Crystals of space group Pc that contain germanium, calculated lattice parameter b, lattice parameter a and formation energy

For 6 crystals of space group Pc that contain germanium, the lattice parameter b, lattice parameter a and formation energy were calculated with PBEsol in Quantum ESPRESSO and are given in the table. Mean atomic mass comes from the formula alone, not from the calculations.

```
crystal       b (Å)  a (Å)  mean atomic mass (u)  formation energy (eV/atom)
Zn2GeSnN4     6.581   5.33                    47                       -0.18
TaNbW2Si6Ge2  6.497   6.52                    80                       -0.41
Zn2SiGeN4     6.331   5.11                    36                       -0.62
Fe2GeSeS2     5.618   5.70                    55                       -0.53
Mg2SiGeN4     5.389   5.09                    26                       -1.00
ZrGeO4        4.932   4.85                    38                       -2.62
```

The largest lattice parameter a in the table belongs to TaNbW2Si6Ge2 (6.52 Å), the smallest to ZrGeO4 (4.85 Å). The tendency is clear but not strict: a higher mean atomic mass usually means a larger lattice parameter a. ZrGeO4 goes against this: its mean atomic mass is higher than that of Zn2SiGeN4 (38 u against 36 u), yet its lattice parameter a is smaller (4.85 Å against 5.11 Å).